# Work function, density of states near the Fermi level and maximum atomic spin moment calculated for films with (001) faces

Calculations with r2SCAN, run in VASP 6.6.1, gave the work function, density of states near the Fermi level and maximum atomic spin moment of 10 films with (001) faces, which are listed in the table. The geometries came from an earlier relaxation with PBEsol.

| crystal | crystal structure | film | work function (eV) | DOS within 0.2 eV of the Fermi level (states/eV per atom) | max. spin moment of an atom (μB) |
|---|---|---|---|---|---|
| FeB4(001) | Pnnm | 9.0 Å | 5.31 | 0.2 | 1.220 |
| Cr3Se4(001) | C2/m | 11.2 Å | 4.99 | 0.3 | 3.655 |
| MnSi(001) | P2_13 | 4.5 Å | 4.39 | 0.4 | 3.206 |
| CrSb2(001) | Pnnm | 6.3 Å | 4.26 | 0.4 | 3.809 |
| HfMnAu(001) | – | 12 Å, Mn at the surface | 3.63 | 0.5 | 4.346 |
| CoCu2(001) | I4/mmm | 16.5 Å | 4.55 | 0.6 | 1.857 |
| Fe2Co(001) | Fmmm | 5.9 Å | 4.91 | 0.6 | 2.855 |
| FeNi(001) | C2/m | 12.8 Å | 4.16 | 0.7 | 3.109 |
| FeCo(001) | Cmme | 7.9 Å | 5.03 | 0.8 | 2.873 |
| NiPd3(001) | C2/c | 4.4 Å | 5.07 | 0.8 | 1.183 |

The work function and the maximum atomic spin moment mostly ran in opposite directions: crystals with a larger work function generally showed a smaller maximum atomic spin moment. The tendency did not hold for Cr3Se4(001) and CoCu2(001). Although the work function of Cr3Se4(001) was larger (4.99 eV, compared with 4.55 eV), its maximum atomic spin moment came out larger (3.655 μB, compared with 1.857 μB).

In this set, the maximum atomic spin moment was largest for HfMnAu(001), with 4.346 μB, and smallest for NiPd3(001), with 1.183 μB. FeCo(001) and NiPd3(001) had nearly the same work function (5.03 eV and 5.07 eV) but a clearly different maximum atomic spin moment: 2.873 μB against 1.183 μB.